Computed volume per atom and density for crystals that contain sodium

For 11 crystals that contain sodium, we calculated the volume per atom and density with SevenNet-0+D3(BJ) in SevenNet, and the results are collected in the table below. The column of mean atomic masses follows from the composition alone and required no calculation.

```
crystal    structure  mean atomic mass (u)  volume per atom (Å³)  density (g/cm³)
Na5Li3F8      I4/mmm                    18                  10.9              2.7
KNaF2           R-3m                    25                  15.5              2.7
NaVS3            R3c                    34                  19.5              2.9
NaCuO         I4/mmm                    34                  14.7              3.9
RbNaF2          R-3m                    37                  17.0              3.6
NaSbO3           R-3                    39                  13.1              4.9
Na2TaNbO6       Amm2                    42                  16.7              4.1
Na2HgGeO4       Pmm2                    48                  12.0              6.6
CsNaF2          R-3m                    48                  19.3              4.2
NaYbS2          R-3m                    65                  21.9              4.9
NaI        rock salt                    75                  31.7              3.9
```

There is a clear tendency for the density to be higher in crystals whose mean atomic mass is higher. For NaI and NaSbO3, the trend does not hold: the mean atomic mass is 75 u for NaI and 39 u for NaSbO3, whereas the density is 3.9 g/cm³ and 4.9 g/cm³, respectively, so the density of NaI is lower. NaI is less dense than NaSbO3 even though its atoms are heavier on average. The reason is the volume per atom, 31.7 Å³ for NaI against 13.1 Å³ for NaSbO3, which enters the density as the divisor of the mean atomic mass.